This memo covers 8 crystals of space group Cm. Their volume per atom, band gap and formation energy were calculated with SIESTA using PBEsol+D3, and the results are tabulated below. Mean atomic mass is included for reference. It is set by the formula and is not a calculated quantity.

```
crystal     volume per atom (Å³)  band gap (eV)  formation energy (eV/atom)  mean atomic mass (u)
Cs2RbKS6                  28.560          1.267                       −1.20                    58
Zn2SeS                    20.598          2.005                       −0.67                    60
AlGa2In3N6                13.237          0.514                       −0.55                    50
Ga2PN                     15.423          0.000                       −0.37                    46
Ga3AlAs4                  22.836          0.717                       −0.35                    67
Ga4InAs4P                 23.201          0.479                       −0.31                    72
In6SbAs2P3                27.573          0.000                       −0.15                    88
In6PN5                    16.922          0.000                       −0.13                    66
```

Averaged over the 4 crystals that contain phosphorus, the band gap is 0.120 eV. For the others the mean is 1.126 eV. On the whole, crystals with a larger band gap have a lower formation energy. Compare Ga4InAs4P with Ga2PN: band gap 0.479 eV against 0.000 eV, formation energy −0.31 eV/atom against −0.37 eV/atom. Here the larger band gap comes with a higher formation energy, contrary to the tendency.